### Calculated mean nearest-neighbour distance and surface energy for films with (001) faces that contain molybdenum

Calculations with PET-MAD-S 1.6 in UPET 0.3.1 gave the mean nearest-neighbour distance and surface energy of 12 films with (001) faces that contain molybdenum shown in the table.

| crystal | crystal structure | film | mean nearest-neighbour distance (Å) | surface energy (J/m²) |
|---|---|---|---|---|
| Ta2Nb2Mo2C3(001) | C2/m | 14.0 Å | 2.1323 | 2.49 |
| WMo(001) | Pmmm | 6.7 Å | 2.6719 | 3.29 |
| Mo(001) | bcc | 4.7 Å | 2.6409 | 3.44 |
| W2MoSi6(001) | C222 | 19.9 Å | 2.5208 | 1.87 |
| Ta2Mo(001) | Fmmm | 13.6 Å | 2.6953 | 2.61 |
| Mo2C(001) | Pbcn | 7.8 Å | 2.0714 | 3.21 |
| HfMoSi(001) | Pnma | 16.3 Å | 2.5730 | 2.69 |
| WMoC(001) | P2_1/c | 12.1 Å | 2.0767 | 3.30 |
| WMo2(001) | Fmmm | 20.0 Å | 2.6973 | 2.97 |
| W3Mo4(001) | C2/m | 15.7 Å | 2.6529 | 3.36 |
| MoAs(001) | Pnma | 9.7 Å | 2.4807 | 1.99 |
| Nb2WMo2(001) | C2/m | 8.2 Å | 2.6227 | 3.18 |

Mean nearest-neighbour distance: maximum 2.6973 Å for WMo2(001), minimum 2.0714 Å for Mo2C(001). In this table, surface energy does not follow mean nearest-neighbour distance in any clear way. For WMo(001) and Ta2Mo(001), mean nearest-neighbour distance is nearly the same, 2.6719 Å and 2.6953 Å. Surface energy, at 3.29 J/m² and 2.61 J/m², is clearly different.